### Calculated maximum shift of a host atom and defect formation energy for point defects in crystals that contain selenium

Here we report the maximum shift of a host atom and defect formation energy for 16 point defects in crystals that contain selenium, all calculated with PET-OMAD-S+D3(BJ) using UPET.

```
crystal       crystal structure                                                                                         defect  max. shift of a host atom (Å)  defect formation energy (eV)
W2SeS3                   Pmn2_1                                             W vacancy (next to 3 S and 3 Se), cell of 23 atoms                          0.356                         5.429
W2Mo2TeSe7                 P3m1                                                     Se vacancy (site 5 of 7), cell of 35 atoms                          0.051                         3.500
Ba3In2SeO5               P4/mmm                                                              Ba interstitial, cell of 34 atoms                          1.136                         3.495
Sn2SeS3                      Cm  Sn vacancy (next to 5 S and 1 Se), +0.75% biaxial strain in the (100) plane, cell of 35 atoms                          0.986                         3.196
CdSe                zinc blende                                                              Cd interstitial, cell of 33 atoms                          0.189                         3.015
Zn2CdSe3                 P6_3mc                                                     Zn vacancy (site 2 of 2), cell of 47 atoms                          0.226                         2.876
Zn3SeS2                      Cm                   Zn interstitial, +1.2% biaxial strain in the (11-20) plane, cell of 25 atoms                          0.272                         2.604
ZnCdSeS                    P3m1                      Cd interstitial, +1% biaxial strain in the (0001) plane, cell of 37 atoms                          0.160                         2.011
ZnCd3HgSe5                   Cm                                                     Se vacancy (site 6 of 6), cell of 39 atoms                          0.899                         1.497
In4Se3S                    P3m1                                                              In interstitial, cell of 33 atoms                          0.395                         1.298
W2Mo2Se5S3                   Pm                                                              Cu interstitial, cell of 25 atoms                          0.209                         1.129
Hf2Se3S                    P3m1                       S interstitial, −2% biaxial strain in the (0001) plane, cell of 25 atoms                          1.022                         1.118
ZrPtSn2Se4S4                  –                             Sn-on-Se antisite (next to 1 Pt and 2 Sn), sheet, cell of 36 atoms                          0.462                         1.083
WMo3Se4S4                  P3m1                                               Se-on-S antisite (site 2 of 4), cell of 36 atoms                          0.048                         0.652
InAgSe2                   I-42d                                                            In-on-Ag antisite, cell of 32 atoms                          0.157                         0.375
W2Se3S                     P3m1                                                              Li interstitial, cell of 25 atoms                          0.960                        -0.997
```

At 1.136 Å, the maximum shift of a host atom of the Ba interstitial in Ba3In2SeO5 is the largest in the table. The Se-on-S antisite in WMo3Se4S4 sits at the other end with 0.048 Å. The maximum shift of a host atom varies without any clear dependence on the defect formation energy. All defects are neutral. Their energies assume that atoms are exchanged with the pure elements.